**Calculated formation energy and Debye temperature for crystals that contain strontium**

Computed values of the formation energy and Debye temperature are given for 19 crystals that contain strontium. We used MACE-MPA-0 within MACE 0.3.16.

```
crystal	formation energy (eV/atom)	elastic Debye temperature (K)
Ba2SrZr3O9 (P-3m1)	-3.37	515.5
Sr3HfTa2O9 (Cmmm)	-3.17	431.8
Sr3Ta2SnO9 (P4/mmm)	-2.79	441.2
BaSr5O6 (P-62m)	-2.74	348.1
Sr2TiRuO6 (Fm-3m)	-2.62	503.4
Sr2AlBiO6 (P4/mmm)	-2.32	507.8
Sr4SeS3 (Pm-3m)	-2.12	307.1
SrCdSn2O6 (R3)	-1.98	369.6
SrGe2PbO6 (Fm-3m)	-1.89	530.9
Ba3SrCu4O8 (Cm)	-1.78	333.8
Sr3Pt2O7 (C2/m)	-1.78	352.7
Sr2CaPbO (P4/mmm)	-1.54	276.8
SrHfCO (P3m1)	-1.51	235.2
SrHfSe3 (cubic perovskite)	-1.45	231.7
Sr4Pd8BiSbAs4P2 (I4mm)	-0.74	205.2
Sr3CaZn2N4 (Amm2)	-0.63	347.4
SrCd2P2 (P-3m1)	-0.61	274.1
SrHg (CsCl type)	-0.53	155.2
BaSr2Ca15 (C2/m)	0.01	183.3
```

A higher Debye temperature usually goes with a lower formation energy in this set. SrGe2PbO6 and Sr3HfTa2O9 run against this trend. SrGe2PbO6 has the higher Debye temperature (530.9 K against 431.8 K). Yet its formation energy is higher (−1.89 eV/atom against −3.17 eV/atom). BaSr5O6 and Sr3CaZn2N4 have nearly the same Debye temperature, at 348.1 K and 347.4 K. Their formation energies differ clearly, at −2.74 eV/atom and −0.63 eV/atom.